For this table I ran VASP with LDA on 18 crystals that contain oxygen and took their density and mean nearest-neighbour distance from the output. Unlike the other columns, the mean atomic mass needs no calculation. The formula determines it.

```
crystal,structure,density (g/cm³),mean atomic mass (u),mean nearest-neighbour distance (Å)
ZrSnPb2O6,Pmm2,8.70,72.03,2.1140
In2CO,P3m1,6.72,64.41,2.1667
BaZr2PbO6,Pm,7.23,62.30,2.1489
InWO4,Cmmm,8.50,60.44,1.9713
BaNbSO2,P4/mmm,5.99,58.86,2.2994
TaNb2WO8,Cmm2,8.17,56.55,1.9969
ZrHf2NbO8,Pmm2,8.84,55.76,2.0534
SiGePb2O8,Pm,8.11,53.59,1.9167
La2YAlO6,C2/m,6.48,48.97,2.0254
KHgCO3F,P-6m2,5.40,45.53,1.7670
TiWO5,Pmn2_1,5.78,44.53,1.8136
Sr4Ti2NbSnO12,I4/mmm,5.76,42.49,2.0983
ScAl2BiO6,P4/mmm,6.87,40.39,1.9632
ZrGe3O8,P2/m,6.03,36.43,1.8998
In2Si2O7,C2/m,5.11,36.16,1.7138
CuScO2,R-3m,4.77,35.12,1.8701
Mg4CdO5,Immm,4.88,28.96,2.0785
LiGaO2,R-3m,5.28,27.17,2.0151
```

The spread in density is set by ZrHf2NbO8, at 8.84 g/cm³, and CuScO2, at 4.77 g/cm³. I see a general trend: a higher mean atomic mass usually comes with a higher density. I'd point out In2CO and ZrHf2NbO8 as a counterexample. In2CO has a mean atomic mass of 64.41 u and ZrHf2NbO8 one of 55.76 u, while their densities are 6.72 g/cm³ and 8.84 g/cm³, so the density of In2CO is lower. In2CO is less dense than ZrHf2NbO8 even though its atoms are heavier, because they take up more room: 15.91 Å³ per atom against 10.47 Å³. A further case is BaNbSO2 compared with ScAl2BiO6. With 58.86 u against 40.39 u, BaNbSO2 has a higher mean atomic mass, though its density is lower, at 5.99 g/cm³ for BaNbSO2 and 6.87 g/cm³ for ScAl2BiO6. The reason BaNbSO2 comes out less dense than ScAl2BiO6, despite its heavier atoms, is the volume per atom. It is 16.32 Å³ for BaNbSO2 and 9.77 Å³ for ScAl2BiO6. Among the 3 crystals that contain lead, the mean density is 8.01 g/cm³, compared with 6.31 g/cm³ for the remaining ones.